### Effective hole mass and minimum direct gap of crystals that contain iodine

Each row is one of 16 crystals that contain iodine. The columns give the effective hole mass and minimum direct gap. These were calculated in GPAW 26.7.0 with GLLB-SC. All structures had been relaxed with PBE+D3(BJ) first. That is a different method from the one used here.

```
crystal    structure  hole mass (mₑ)  minimum direct gap (eV)
BiSbS2I2      Pmn2_1             0.6                      2.8
Ca4PI5        I4/mmm             0.9                      4.1
Zn2PI            R3m             0.3                      1.8
BiSbI6          P312             0.8                      2.9
Sb2IBrO2        P4mm             0.8                      2.8
YBiI6             R3             2.5                      4.6
ZnPbI4          P3m1             0.8                      2.9
ZrZnI6            R3             0.7                      2.5
HfAsI           P3m1             2.7                      2.6
SnPbI4          P2/m             0.7                      3.1
Sc2Te2ICl       P3m1             0.6                      2.5
SrPbPI          Pmm2             1.0                      1.9
AuI         P4_2/ncm             0.5                      2.6
CaMgPI           R3m             0.6                      4.0
HgPb2I6         P3m1             0.9                      2.3
CuI             P3m1             0.6                      3.0
```

The largest value of the minimum direct gap is 4.6 eV, for YBiI6. The smallest is 1.8 eV, for Zn2PI. Knowing the effective hole mass does not help to predict the minimum direct gap in this set.